For 9 crystals that contain tellurium, the effective hole mass, band gap and volume per atom given in the table were obtained from PBE+rVV10L calculations performed with VASP 6.6.1.

```json
[
  {"crystal": "PbTe (rock salt)", "hole mass (mₑ)": 0.113, "band gap (eV)": 0.75, "volume per atom (Å³)": 34.548},
  {"crystal": "CaTe (rock salt)", "hole mass (mₑ)": 0.317, "band gap (eV)": 1.46, "volume per atom (Å³)": 32.074},
  {"crystal": "Ca2TeSe (P4/mmm)", "hole mass (mₑ)": 0.338, "band gap (eV)": 1.65, "volume per atom (Å³)": 29.191},
  {"crystal": "SrTe (rock salt)", "hole mass (mₑ)": 0.340, "band gap (eV)": 1.66, "volume per atom (Å³)": 37.237},
  {"crystal": "Pb6Te3SeS2 (P31m)", "hole mass (mₑ)": 0.518, "band gap (eV)": 0.98, "volume per atom (Å³)": 38.903},
  {"crystal": "WMoTe2Se2 (P-6m2)", "hole mass (mₑ)": 0.636, "band gap (eV)": 0.46, "volume per atom (Å³)": 23.053},
  {"crystal": "WMoTe2S2 (P3m1)", "hole mass (mₑ)": 0.971, "band gap (eV)": 0.52, "volume per atom (Å³)": 21.344},
  {"crystal": "WMoTe2SeS (P3m1)", "hole mass (mₑ)": 1.131, "band gap (eV)": 0.56, "volume per atom (Å³)": 22.162},
  {"crystal": "Mo2TeSeS2 (P3m1)", "hole mass (mₑ)": 1.139, "band gap (eV)": 0.44, "volume per atom (Å³)": 20.521}
]
```

Across the table, the band gap generally follows the volume per atom: where the volume per atom is larger, the band gap is usually larger too. This trend does not hold for every pair, however. Of PbTe and Ca2TeSe, PbTe has the larger volume per atom (34.548 Å³ against 29.191 Å³), yet its band gap (0.75 eV) is smaller than that of Ca2TeSe (1.65 eV). For the 4 crystals that contain molybdenum, the mean band gap amounts to 0.49 eV, whereas the other crystals have a mean of 1.30 eV. Among the crystals in the table, SrTe has the largest band gap (1.66 eV), whereas Mo2TeSeS2 has the smallest (0.44 eV).